Below are the volume per atom, minimum optical phonon frequency and maximum zone-centre phonon frequency without LO shift of 18 crystals of three elements. We calculated them with MACE-MPA-0+D3(BJ), using MACE.

```
crystal                  volume per atom (Å³)  min. optical phonon at Γ (cm⁻¹)  max. phonon at Γ, no LO shift (cm⁻¹)
Sr3ZnO4 (Pm-3m)                          15.6                          -220.30                                 353.8
BaTiO3 (P4mm)                            13.0                          -141.22                                 520.7
Ca3ZnO4 (Pm-3m)                          12.8                          -115.95                                 416.8
YAlO3 (R3m)                              12.2                           -70.59                                 736.8
GeSn2Se6 (C2/m)                          24.4                            28.36                                 213.5
HfTiS4 (P-3m1)                           20.3                            29.02                                 350.1
CdGeAs2 (I-42d)                          25.3                            31.10                                 250.8
La2ZnO4 (I4/mmm)                         13.7                            35.52                                 645.3
GaCuBr4 (P2/m)                           25.3                            43.49                                 218.4
ZrGeO4 (P2_1/c)                          11.2                            65.25                                 751.8
SiGeP2 (Cm)                              20.0                            66.02                                 438.4
Al5Ga2As7 (C2)                           22.8                            81.67                                 346.4
KVF3 (cubic perovskite)                  14.8                            95.12                                 481.7
CaZn2P2 (P-3m1)                          18.6                            97.89                                 301.4
Si7SnC8 (Cm)                             11.0                           128.44                                 861.3
CaZrO3 (R-3)                             13.9                           154.96                                 627.3
TiNiSi (half-Heusler)                    13.9                           257.10                                 335.9
Li2NiH4 (I4/mmm)                          7.8                           295.49                                1908.1
```

On the whole, a crystal with a higher maximum zone-centre phonon frequency without LO shift has a smaller volume per atom. This is a tendency, not a law. SiGeP2 and TiNiSi break the pattern. With 438.4 cm⁻¹ against 335.9 cm⁻¹, SiGeP2 has the higher maximum zone-centre phonon frequency without LO shift. Its volume per atom of 20.0 Å³ is larger than the 13.9 Å³ of TiNiSi. The same happens with CaZrO3 and Ca3ZnO4. Of the two, CaZrO3 has the higher maximum zone-centre phonon frequency without LO shift: 627.3 cm⁻¹ as against 416.8 cm⁻¹. But the volume per atom of CaZrO3 is larger than that of Ca3ZnO4, at 13.9 Å³ as against 12.8 Å³. Take the averages. The 7 crystals that contain oxygen come to 13.2 Å³ in volume per atom, and the rest to 18.6 Å³.

In this table, a negative frequency stands for an imaginary one. An imaginary frequency means the structure is not stable in this form.